Maximum atomic spin moment and maximum gap near the Fermi level for point defects in crystals that contain zinc

Below are maximum atomic spin moment and maximum gap near the Fermi level of 10 point defects in crystals that contain zinc. All values were calculated with LDA in SIESTA.

| crystal | crystal structure | defect | max. spin moment of an atom (μB) | max. gap near the Fermi level (eV) |
|---|---|---|---|---|
| Mg3Zn4O7 | Cm | 7.14% N | 0.57 | 1.3 |
| MgZnF4 | Cmmm | H interstitial, −2% biaxial strain in the (001) plane, cell of 25 atoms | 0.54 | 2.6 |
| ZnIn4CdO8 | F-43m | 6.25% N | 0.51 | 0.4 |
| MgZnSe2 | P3m1 | 5.56% Sb | 0.49 | 0.8 |
| Mg5ZnO6 | P2/m | 8.33% N | 0.49 | 3.1 |
| Mg7ZnO8 | Cmmm | 7.14% Au | 0.47 | 1.4 |
| MgZn2CdS4 | Amm2 | Bi-doped, cell of 32 atoms | 0.45 | 1.4 |
| Mg2ZnCdO4 | P3m1 | Zn vacancy, cell of 31 atoms | 0.43 | 1.1 |
| ZnO | wurtzite | 5.56% N | 0.36 | 0.9 |
| ZnS | R3m | 20% C | 0.00 | 1.5 |

Maximum gap near the Fermi level ranges from 0.4 eV for ZnIn4CdO8 with 6.25% N to 3.1 eV for Mg5ZnO6 with 8.33% N. Sorting by the maximum atomic spin moment leaves the maximum gap near the Fermi level without a clear pattern.